The table below gives calculated band gaps for 7 crystals with the zinc-blende structure, obtained with TASK as implemented in GPAW 26.7.0. All structures were relaxed with PBE in an earlier step, and were not relaxed again for these calculations. The column giving mean atomic mass is obtained from each formula and is not an outcome of the calculations.

| crystal | band gap (eV) | mean atomic mass (u) |
|---|---|---|
| AlN | 4.6 | 20.49 |
| GaN | 2.7 | 41.87 |
| AlP | 2.5 | 28.98 |
| GaP | 2.4 | 50.35 |
| BP | 1.5 | 20.89 |
| GaSb | 0.5 | 95.74 |
| InN | 0.2 | 64.41 |

In most cases, the entries with a higher mean atomic mass are those with a smaller band gap. The trend does not hold for GaN and BP. Although GaN has the higher mean atomic mass of the two (41.87 u versus 20.89 u), its band gap of 2.7 eV is larger than that of BP (1.5 eV). For BP 1.5 eV, AlP 2.5 eV, GaP 2.4 eV, the band gap changes irregularly as the changing element moves down its group.